Distance to the site's neighbours, density of states near the Fermi level and substitution energy for a set of sodium-doped crystals

The table lists 10 sodium-doped crystals. For each one it gives the distance to the site's neighbours, density of states near the Fermi level and substitution energy. All values were calculated with PBE in VASP 6.6.1.

```
crystal,crystal structure,defect,mean distance to neighbours (Å),DOS within 0.4 eV of the Fermi level (states/eV per atom),substitution energy (eV)
BaCaNb2O6,P4mm,"Na-doped, cell of 40 atoms",2.69,0.25,0.677
Li2FeCoP2,P-4m2,"Na-doped, cell of 24 atoms",2.82,0.33,0.869
LiTi2O4,spinel,"Na-doped, cell of 28 atoms",2.13,0.36,0.925
ZrNi2,cubic Laves,"Na-doped, cell of 24 atoms",2.93,0.96,1.314
ZrHfN2,P4/mmm,"Na-doped, cell of 32 atoms",2.35,0.30,1.783
Zr2HfN3,Pmmn,"Na-doped, cell of 24 atoms",2.36,0.27,1.923
ZrHfTi2N4,P2/m,"Na-doped, cell of 32 atoms",2.30,0.37,2.306
HfTi2CN2,P3m1,"Na-doped, cell of 24 atoms",2.33,0.29,3.972
HfTiBN,R3m,"Na-doped, cell of 28 atoms",2.37,0.31,5.085
HfTi2C3,P-3m1,"Na-doped, cell of 24 atoms",2.37,0.28,7.121
```

At the top for density of states near the Fermi level stands Na-doped ZrNi2, with 0.96 states/eV per atom. At the bottom stands Na-doped BaCaNb2O6, with 0.25 states/eV per atom. In this set, the density of states near the Fermi level does not track the substitution energy. The two seem unrelated. The defects are neutral. Their energies are for atoms exchanged with the pure elements.